**Work function and surface energy for a set of films with (010) faces**

The table below lists the work function and surface energy of 7 films with (010) faces, as calculated with AM05 in SIESTA.

| crystal | crystal structure | film | work function (eV) | surface energy (J/m²) |
|---|---|---|---|---|
| MgZn3O4(010) | Amm2 | 3.9 Å | 4.92 | 3.042 |
| PtSi(010) | Pnma | 7.3 Å | 4.81 | 1.818 |
| NiCu2Sn(010) | P2_1/m | 6.4 Å | 4.53 | 1.478 |
| NiSi(010) | Pmmn | 4.9 Å | 4.44 | 2.194 |
| TaNb(010) | Cmme | 7.0 Å | 4.32 | 2.619 |
| Si3Sn2C(010) | Imm2 | 11.8 Å | 4.22 | 1.069 |
| VMoH(010) | Cm | 7.9 Å | 3.51 | 3.041 |

No clear relation between the surface energy and the work function is evident in this table.